## Crystals of space group P2/m that contain boron: volume per atom, maximum atomic spin moment and lattice parameter b

Using VASP 6.6.1, the volume per atom, maximum atomic spin moment and lattice parameter b were calculated at the PBE level for 14 crystals of space group P2/m that contain boron, and the values are summarised in the following table. Unlike the other columns, the mean atomic mass is obtained from the formula rather than from the calculations.

```
crystal    volume per atom (Å³)  max. spin moment of an atom (μB)  mean atomic mass (u)  b (Å)
Fe6W7B8                    10.3                              1.34                    81   3.13
V11CoB8                     9.8                              1.23                    35   3.03
V11ReB8                    10.0                              0.00                    42   3.02
V11FeB8                     9.8                              1.48                    35   3.02
V9Mn3B8                     9.5                              0.00                    35   3.02
V11MnB6C2                   9.6                              0.00                    35   3.01
V11CrB8                     9.8                              0.00                    35   3.01
V9Cr3B8                     9.6                              0.00                    35   3.00
MnWB8                       8.0                              0.68                    33   2.97
MnMoB8                      7.9                              0.70                    24   2.96
MnCoB8                      7.2                              0.60                    20   2.95
MnCrB8                      7.3                              0.65                    19   2.89
Mn5Ir7B3                   12.7                              3.60                   110   2.86
Fe5Ru7B3                   11.8                              2.68                    68   2.84
```

Values of the volume per atom range from 7.2 Å³ for MnCoB8 to 12.7 Å³ for Mn5Ir7B3. Broadly speaking, the volume per atom follows the mean atomic mass: where one is higher, the other is usually larger. The comparison of Fe6W7B8 with Fe5Ru7B3 runs counter to this trend. Although Fe6W7B8 has the higher mean atomic mass of the two (81 u against 68 u), its volume per atom is smaller (10.3 Å³ against 11.8 Å³).